Calculated volume per atom and minimum optical phonon frequency for crystals of space group R3m

The table lists the volume per atom and minimum optical phonon frequency of 8 crystals of space group R3m, all calculated with optB86b-vdW in VASP.

\begin{tabular}{lrr}
\hline
crystal & volume per atom (Å³) & min. optical phonon at Γ (cm⁻¹) \\
\hline
BN & 8.813 & 736.6 \\
WS2 & 17.976 & 292.9 \\
Al2CS & 15.505 & 145.9 \\
GeS & 20.275 & 110.6 \\
Si3Ge & 20.914 & 92.0 \\
Al2TeSe & 28.071 & 54.6 \\
In2TeSe & 32.665 & 33.4 \\
ZnHgSe2 & 26.332 & 27.4 \\
\hline
\end{tabular}

The volume per atom ranges from 8.813 Å³ for BN to 32.665 Å³ for In2TeSe. On the whole, the volume per atom is smaller where the minimum optical phonon frequency is higher. An exception is WS2: its minimum optical phonon frequency is higher than that of Al2CS (292.9 cm⁻¹ against 145.9 cm⁻¹), yet its volume per atom is larger (17.976 Å³ against 15.505 Å³). Averaged over the 3 crystals that contain selenium, the volume per atom is 29.023 Å³, against 16.697 Å³ for the others.